Calculations with PBE+D3 in CP2K gave the volume per atom and band gap of 13 crystals of space group Pm that contain phosphorus. The table below shows the results. The mean atomic mass comes from the formula alone, not from the calculations.

| crystal | mean atomic mass (u) | volume per atom (Å³) | band gap (eV) |
|---|---|---|---|
| Ga3InAs3P | 72.5 | 24.116 | 0.0 |
| Ga2In2As3P | 78.1 | 25.488 | 0.0 |
| Al2Ga2Sb2AsP | 67.9 | 25.703 | 0.0 |
| AlGaSbP | 62.4 | 24.927 | 0.0 |
| Al2Ga2Sb3P | 73.7 | 27.291 | 0.0 |
| Al2In4SbP5 | 65.8 | 25.433 | 0.2 |
| AlIn7AsP7 | 70.2 | 25.689 | 0.5 |
| Ga2In2AsP3 | 67.1 | 23.943 | 0.6 |
| Al3GaSbAs2P | 56.7 | 24.059 | 0.7 |
| AlGa3As3P | 61.5 | 22.662 | 0.7 |
| Al2In4AsP5 | 61.9 | 24.512 | 0.9 |
| Al3GaAs2P2 | 45.3 | 21.910 | 1.2 |
| Al2GaInP4 | 45.3 | 21.876 | 1.3 |

Most crystals with a larger band gap show a lower mean atomic mass. AlIn7AsP7 goes against this tendency when set beside AlGaSbP. Its band gap is larger (0.5 eV against 0.0 eV). Its mean atomic mass is higher (70.2 u against 62.4 u). The band gaps from PBE+D3 are usually smaller than the measured ones. Not every crystal listed here is known to be possible to make. Calculations of this kind cannot decide this, and some of the crystals exist only on paper.